# Results for crystals of space group Cm: formation energy, Debye temperature and mean nearest-neighbour distance

Listed are 17 crystals of space group Cm with their formation energy, Debye temperature and mean nearest-neighbour distance, each calculated with PET-MAD-S 1.6+D3(BJ) in UPET.

| crystal | formation energy (eV/atom) | elastic Debye temperature (K) | mean nearest-neighbour distance (Å) |
|---|---|---|---|
| Al2Ga2InN5 | -0.962 | 645 | 1.92 |
| HfTi2Si3C6 | -0.203 | 603 | 1.93 |
| AlGa3P2N2 | -0.524 | 534 | 2.04 |
| Al6Ga2P7N | -0.660 | 533 | 2.22 |
| Al2B3As5 | -0.126 | 516 | 2.15 |
| Sc2AlIn3N6 | -0.951 | 454 | 2.02 |
| Al2Ga2InP5 | -0.557 | 419 | 2.37 |
| BeCu2SiSeS3 | -0.702 | 408 | 2.18 |
| YGaIn2N4 | -0.622 | 378 | 2.06 |
| Al2Ga2InAs5 | -0.482 | 321 | 2.46 |
| AlGa4Sb3AsP | -0.296 | 298 | 2.49 |
| AlGaIn4As6 | -0.410 | 264 | 2.50 |
| AlGa3Bi2As2 | -0.191 | 254 | 2.52 |
| In6SbAsP4 | -0.316 | 253 | 2.57 |
| Al2Ga2InSb5 | -0.208 | 240 | 2.66 |
| In4SbAs2P | -0.299 | 229 | 2.61 |
| Zn2BeHg3Te6 | -0.319 | 172 | 2.62 |

- The mean nearest-neighbour distance and the Debye temperature tend to move in opposite directions across the table.
- The tendency does not hold for Al6Ga2P7N and YGaIn2N4: the mean nearest-neighbour distance of Al6Ga2P7N is larger (2.22 Å against 2.06 Å), but its Debye temperature, 533 K, is higher than that of YGaIn2N4, 378 K.
- For the 5 crystals that contain nitrogen, the Debye temperature averages 509 K. The remaining crystals average 331 K.
- Of the crystals listed, Al2Ga2InN5 has the highest Debye temperature, at 645 K, and Zn2BeHg3Te6 the lowest Debye temperature, at 172 K.